The table lists the formation energy and density of 12 crystals that contain scandium, all calculated with MACE-MPA-0 in MACE 0.3.16.

```
crystal	structure	formation energy (eV/atom)	density (g/cm³)
YSc6GaN8	Pmm2	-1.640	4.78
ScAl2Ga4InN8	I-4m2	-0.763	5.13
Sc2InN3	C2/m	-1.205	5.72
Y3Sc2InN6	C2/m	-1.424	5.73
Y2ScAlO6	I4/m	-3.447	4.99
ScGaIn2Te6	P-6m2	-0.372	5.48
Sc3Ta3Al2N2	Amm2	-0.785	7.98
LaScAs2O8	I-4m2	-2.416	4.62
YSc2In2N5	C2/m	-1.002	6.25
ScAlGaInO6	R3	-2.593	5.44
Sc4GaIn	P-6m2	-0.419	4.57
ScGa2InO6	R3	-2.310	5.86
```

At the top of the range in density stands Sc3Ta3Al2N2 with 7.98 g/cm³. At the bottom stands Sc4GaIn with 4.57 g/cm³. We find no clear connection between the density and the formation energy among these crystals. ScGaIn2Te6 and ScAlGaInO6 have nearly the same density, 5.48 g/cm³ and 5.44 g/cm³, but their formation energy differs clearly: -0.372 eV/atom against -2.593 eV/atom.